Calculated values of work function and density of states near the Fermi level for 10 films that contain mercury are collected in the table. The calculations used r2SCAN in VASP. The crystal structures were relaxed beforehand with another method, PBE.

```
crystal           crystal structure                     film  work function (eV)  DOS within 0.2 eV of the Fermi level (states/eV per atom)
NaHg2(10-10)                 P6/mmm                    9.0 Å               3.713                                                       0.35
Ag3Hg2Pb5(110)                    –  13 Å, Hg at the surface               4.135                                                       0.49
PrHg2(11-20)                 P6/mmm                    5.1 Å               3.594                                                       1.59
NaHg(001)                      Cmcm                   10.7 Å               2.744                                                       0.37
Na3HgPb2(001)                     –   8 Å, Pb at the surface               3.383                                                       0.35
Mg4Hg2Sn3(111)                    –  12 Å, Hg at the surface               4.144                                                       0.13
HgPtPb4(100)                   I422                   11.3 Å               3.914                                                       0.51
LaHg(110)                 CsCl type                   11.1 Å               3.002                                                       1.23
Li3Hg(110)                    Fm-3m                    9.2 Å               3.270                                                       0.47
Lu3AuHg2Sn3(110)                  –   7 Å, Hg at the surface               4.364                                                       0.50
```

Across the table, the density of states near the Fermi level and the work function vary without a clear connection. At the top of the range, PrHg2(11-20) reaches a density of states near the Fermi level of 1.59 states/eV per atom. At the bottom stands Mg4Hg2Sn3(111) with 0.13 states/eV per atom.